**Computed volume per atom, Poisson's ratio and Young's modulus of crystals that contain nitrogen**

Each of the 8 crystals that contain nitrogen in the table has been treated with PET-OMAD-S in UPET, and the volume per atom, Poisson's ratio and Young's modulus given there are the results of these calculations.

| crystal | structure | volume per atom (Å³) | Poisson's ratio | Young's modulus (GPa) |
|---|---|---|---|---|
| Hf3VC2N2 | P3m1 | 11.36 | 0.3063 | 274 |
| Al2Ga3InN6 | P3m1 | 11.73 | 0.2759 | 234 |
| Ti2CN | P4/mmm | 9.55 | 0.2222 | 432 |
| Sc3ZrN4 | Pm-3m | 11.26 | 0.1727 | 406 |
| B8P7N | P3m1 | 10.78 | 0.1664 | 355 |
| ZrTi4N5 | I4/m | 9.85 | 0.2562 | 366 |
| ZrTi2WN2 | Amm2 | 12.83 | 0.2619 | 317 |
| MgTiAlInN4 | P3m1 | 12.01 | 0.3248 | 178 |

Crystals with a higher Young's modulus tend to have a smaller volume per atom. Counter to this trend, the Young's modulus of ZrTi2WN2 (317 GPa) is higher than that of Al2Ga3InN6 (234 GPa), and yet the volume per atom of ZrTi2WN2 (12.83 Å³) is larger than that of Al2Ga3InN6 (11.73 Å³). The largest volume per atom in the table, 12.83 Å³, belongs to ZrTi2WN2, whereas Ti2CN has the smallest, 9.55 Å³.